## Elastic constant C12, maximum zone-centre phonon frequency without LO shift and lattice parameter a across a set of crystals of the Cu3Au type

The table lists the elastic constant C12, maximum zone-centre phonon frequency without LO shift and lattice parameter a of 7 crystals of the Cu3Au type, all calculated with SevenNet-0 in SevenNet.

```
crystal  C12 (GPa)  max. phonon at Γ, no LO shift (cm⁻¹)   a (Å)
InCd3           35                                  71.2  4.6063
ThPb3           58                                  73.0  4.9266
ThRh3          137                                 164.6  4.1398
NiPt3          218                                 182.0  3.8763
VZn3           105                                 215.4  3.8335
Fe3Pt          153                                 219.7  3.7399
MnAl3           81                                 333.0  3.8380
```

- The maximum zone-centre phonon frequency without LO shift spans from InCd3, at 71.2 cm⁻¹, to MnAl3, at 333.0 cm⁻¹.
- A higher maximum zone-centre phonon frequency without LO shift usually comes with a smaller lattice parameter a here, with some exceptions.
- The trend fails for ThPb3 and InCd3. ThPb3 leads in maximum zone-centre phonon frequency without LO shift, 73.0 cm⁻¹ to 71.2 cm⁻¹, and yet its lattice parameter a of 4.9266 Å is larger than the 4.6063 Å of InCd3.